### Crystals of space group C2/c: calculated minimum direct gaps

We used VASP with r2SCAN+rVV10 to calculate the minimum direct gaps of 11 crystals of space group C2/c, and the table summarizes what came out. The crystal structures had been relaxed beforehand with PBEsol. The mean atomic mass needs no calculation, as it follows from the formula alone.

```
crystal   mean atomic mass (u)  minimum direct gap (eV)
NaSi                     25.54                    1.603
Ag2GeO2                  64.07                    1.734
KSbO2                    48.21                    2.173
LiSbO2                   40.17                    2.403
RbSbO2                   59.81                    2.459
CsSbO2                   71.67                    2.719
ScGaO3                   32.54                    3.391
NaLiV2O6                 22.78                    3.469
Al2Ge2O7                 28.29                    4.204
YNbO4                    40.97                    4.211
YTaO4                    55.64                    4.631
```

Across this set, knowing the minimum direct gap of a crystal says little about its mean atomic mass. Across the table, the minimum direct gap ranges from 1.603 eV for NaSi to 4.631 eV for YTaO4.